## Density, bulk modulus and longitudinal speed of sound of crystals that contain germanium

Table lists 9 crystals that contain germanium with density, bulk modulus and longitudinal speed of sound, calculated with PET-OMat-S in UPET. Note on mean atomic mass: derived from the formula only.

| crystal | structure | density (g/cm³) | mean atomic mass (u) | bulk modulus (GPa) | longitudinal speed of sound (km/s) |
|---|---|---|---|---|---|
| MnRu3Ge4 | R3 | 9.309 | 81 | 147.3 | 5.039 |
| TaVMo8Si3Ge3 | C2 | 9.120 | 81 | 215.3 | 6.291 |
| Sr2Au3PdGe4 | Ibam | 8.896 | 116 | 67.0 | 3.295 |
| Co3SiGe | Cmcm | 7.654 | 56 | 182.9 | 6.083 |
| HfTiSi2Ge2 | F222 | 7.302 | 71 | 121.7 | 5.662 |
| La2Ni4Si3Ge | Amm2 | 6.683 | 67 | 112.9 | 5.229 |
| Cd2Ge2BiAs2P | C2 | 5.699 | 95 | 46.7 | 3.662 |
| Ge3C | P6_3mc | 5.422 | 57 | 81.3 | 5.105 |
| CaGe2 | I4/mmm | 4.545 | 62 | 50.9 | 3.801 |

TaVMo8Si3Ge3 has the highest longitudinal speed of sound in the table, 6.291 km/s. Sr2Au3PdGe4 has the lowest, 3.295 km/s. Where the longitudinal speed of sound is higher, the bulk modulus is mostly higher too.

Counterexample: longitudinal speed of sound of La2Ni4Si3Ge is higher than that of MnRu3Ge4 (5.229 km/s, 5.039 km/s), yet the bulk modulus of La2Ni4Si3Ge is lower (112.9 GPa, 147.3 GPa). 4 crystals contain silicon. Their mean longitudinal speed of sound is 5.816 km/s, against 4.180 km/s for the rest.